**Results for crystals that contain tellurium: density, formation energy and volume per atom**

Runs with PBEsol in VASP give the density, formation energy and volume per atom of 10 crystals that contain tellurium shown below.

| crystal | structure | density (g/cm³) | formation energy (eV/atom) | volume per atom (Å³) |
|---|---|---|---|---|
| Ag3BiTe4 | C2/m | 8.213 | -0.056 | 26.4 |
| Ge2TeS | P4/mmm | 5.579 | -0.076 | 22.7 |
| Cd3Hg3Te5Se | Cm | 6.850 | -0.263 | 33.5 |
| Cd8Te7S | Pmmm | 7.214 | -0.270 | 26.2 |
| Sn4TeSeS6 | C2 | 4.128 | -0.271 | 29.3 |
| CdSnPbTe3 | Cm | 7.457 | -0.298 | 30.5 |
| Sn4Te2SeS | P4/mmm | 6.175 | -0.307 | 28.3 |
| Cd3SnTe2Se2 | Pmmm | 7.035 | -0.353 | 25.6 |
| Pb6Te3Se2S | C2/m | 8.284 | -0.448 | 30.3 |
| Zn4TeO7 | F-43m | 5.266 | -1.284 | 13.2 |

The formation energy ranges from -1.284 eV/atom for Zn4TeO7 to -0.056 eV/atom for Ag3BiTe4. In this set, formation energies do not follow volumes per atom in any clear way.